**Calculated substitution energy, distance to the site's neighbours and change in volume per atom of point defects in crystals that contain selenium**

This table holds 6 point defects in crystals that contain selenium. For each one it gives the substitution energy, distance to the site's neighbours and change in volume per atom, as calculated with SOGGA in VASP.

| crystal | crystal structure | defect | substitution energy (eV) | mean distance to neighbours (Å) | change in volume (%) |
|---|---|---|---|---|---|
| Zn3Cd2Se4S | R3m | In-doped, cell of 40 atoms | 1.00 | 2.58 | 0.94 |
| InCuSe2 | I-42d | Be-doped, cell of 32 atoms | 0.06 | 2.25 | -0.35 |
| In2CuAsSe2 | I-4m2 | Br-doped, cell of 30 atoms | 0.57 | 2.78 | 1.97 |
| Cu2ZnSnSe4 | I-4 | Lu-doped, cell of 32 atoms | -2.10 | 2.65 | 0.28 |
| MgCr5Se8 | F-43m | Mo-doped, cell of 28 atoms | 1.60 | 2.45 | 0.92 |
| Bi2SeO2 | I4/mmm | Au-doped, cell of 25 atoms | 2.91 | 2.54 | 4.68 |

As a rule, the change in volume per atom is larger where the substitution energy is higher. The rule does not always hold. Compare Mo-doped MgCr5Se8 and Br-doped In2CuAsSe2: substitution energy 1.60 eV and 0.57 eV, change in volume per atom 0.92 % and 1.97 %. Here the crystal with the higher substitution energy has the smaller change in volume per atom, against the trend. The substitution energy ranges from -2.10 eV for Lu-doped Cu2ZnSnSe4 to 2.91 eV for Au-doped Bi2SeO2. Split the table in two. The 3 crystals that contain copper have a mean substitution energy of -0.49 eV. The remaining ones average 1.84 eV. All defects here carry no charge. The energies assume that atoms are exchanged with the pure elements.